**A table of Fermi velocity, degree of spin polarisation near the Fermi level and formation energy for crystals of space group P4mm**

Let me start with what is in the table: 7 crystals of space group P4mm and their Fermi velocity, degree of spin polarisation near the Fermi level and formation energy, each value from a VASP calculation with PBEsol.

| crystal | mean Fermi velocity (×10⁵ m/s) | degree of spin polarisation (%) | formation energy (eV/atom) |
|---|---|---|---|
| ZnCrFeNi | 1.69 | 6 | 0.2571 |
| HfFeCoNi | 2.23 | 65 | −0.1605 |
| AlFeCoNi | 2.30 | 60 | −0.2861 |
| ZnFeNiPb | 2.37 | 60 | 0.2777 |
| CdFeNiPb | 2.73 | 60 | 0.3835 |
| PtRuSiGe | 3.11 | 17 | −0.3867 |
| CoPtIrRu | 3.63 | 27 | 0.0331 |

Of all the crystals here, HfFeCoNi gives the highest degree of spin polarisation near the Fermi level, 65 %, and ZnCrFeNi the lowest degree of spin polarisation near the Fermi level, 6 %. There is no obvious connection in this table between the degree of spin polarisation near the Fermi level of a crystal and its Fermi velocity.